The table lists the electron affinity and minimum direct gap of 11 films with (010) faces, calculated with PBE in GPAW 26.7.0. Before these calculations, all structures had been relaxed with r2SCAN.

| crystal | crystal structure | film | electron affinity (eV) | minimum direct gap (eV) |
|---|---|---|---|---|
| CaCl2(010) | Pnnm | 9.7 Å | 2.49 | 5.292 |
| CaC2(010) | C2/c | 4.1 Å | 2.51 | 3.470 |
| Ta2O5(010) | Cmmm | 6.6 Å | 3.86 | 2.720 |
| MgPbS2(010) | Pmmn | 11.4 Å | 3.07 | 1.984 |
| MgCd2Te2Se(010) | Cm | 6.7 Å | 3.71 | 1.841 |
| Zn2SnO4(010) | Pbam | 4.9 Å | 4.43 | 1.729 |
| ZrGeO4(010) | Cmmm | 13.4 Å | 6.00 | 1.287 |
| AlAgO2(010) | Pna2_1 | 10.3 Å | 4.99 | 1.040 |
| In3SbP2(010) | Imm2 | 19.3 Å | 4.25 | 0.330 |
| Ga3Sb2As(010) | Imm2 | 19.0 Å | 4.22 | 0.317 |
| Au2O3(010) | Fdd2 | 9.6 Å | 5.77 | 0.304 |

ZrGeO4(010) has the largest electron affinity, 6.00 eV, and CaCl2(010) the smallest, 2.49 eV. Electron affinity and minimum direct gap tend to move in opposite directions, a larger electron affinity mostly paired with a smaller minimum direct gap. One exception is ZrGeO4(010). Its electron affinity is larger than that of Ga3Sb2As(010), 6.00 eV against 4.22 eV, but its minimum direct gap is larger, 1.287 eV against 0.317 eV. Averaged over the 5 crystals that contain oxygen, the electron affinity is 5.01 eV, against 3.38 eV for the others.